**Films with (010) faces compared by density of states near the Fermi level and net spin moment per atom**

This table gives calculated values of the density of states near the Fermi level and net spin moment per atom for 7 films with (010) faces, obtained with r2SCAN+rVV10 in VASP 6.6.1. The crystal structures were relaxed beforehand with PBEsol.

| crystal | crystal structure | film | DOS within 0.2 eV of the Fermi level (states/eV per atom) | net moment per atom (μB) |
|---|---|---|---|---|
| Hf2VCN2(010) | Imm2 | 6.6 Å | 0.21 | 0.11 |
| FeB4(010) | Pnnm | 7.9 Å | 0.30 | 0.12 |
| TiTaO4(010) | Cmmm | 13.5 Å | 0.34 | 0.12 |
| FeTe2(010) | – | 9 Å, Te at the surface | 0.35 | 0.44 |
| FeSb2(010) | Pnnm | 9.6 Å | 0.56 | 0.54 |
| Fe3Te4Se2(010) | – | 9 Å, Se at the surface | 0.56 | 0.49 |
| VW2Si6(010) | Immm | 3.9 Å | 0.96 | 0.23 |

With some exceptions, the crystals with higher densities of states near the Fermi level are also those with larger net spin moments per atom. The tendency does not hold for VW2Si6(010) and FeSb2(010). The density of states near the Fermi level of VW2Si6(010), 0.96 states/eV per atom, is higher than that of FeSb2(010), 0.56 states/eV per atom, but its net spin moment per atom, 0.23 μB, is smaller than the 0.54 μB of FeSb2(010).